Calculations with r2SCAN in VASP 6.6.1 give the band gaps of 14 crystals that contain scandium. The table collects the results. The structures used here come from an earlier relaxation with PBE. Unlike the other columns, the mean atomic mass requires no calculation. The formula determines it.

```
crystal     structure  band gap (eV)  mean atomic mass (u)
Sc2GeTe4        I-4m2           0.51                  96.1
ScFe6Sn6       P6/mmm           0.00                  84.0
ScTaPd2Si2        R3m           0.75                  82.5
LaScCrGa6       F-43m           0.00                  72.7
LuScS3           R-3c           1.97                  63.2
La2LuScO6        P3m1           3.95                  59.4
Sc2AlAs3        P-6m2           0.00                  56.9
YScInN3          I4mm           1.09                  48.5
Sc2ZrPbO6      Pmn2_1           3.47                  48.4
ScInN2           Pmmn           2.15                  46.9
Sc3InN4          Fmmm           1.11                  38.2
Y2Sc5N7          R-3m           0.37                  35.8
YSc4N5           R-3m           0.35                  33.9
ScTi3N4         Pm-3m           0.00                  30.6
```

No clear connection between the mean atomic mass and the band gap can be seen here. The crystals YScInN3 and Sc2ZrPbO6 have almost equal mean atomic mass (48.5 u and 48.4 u). Yet their band gap is clearly different (1.09 eV and 3.47 eV).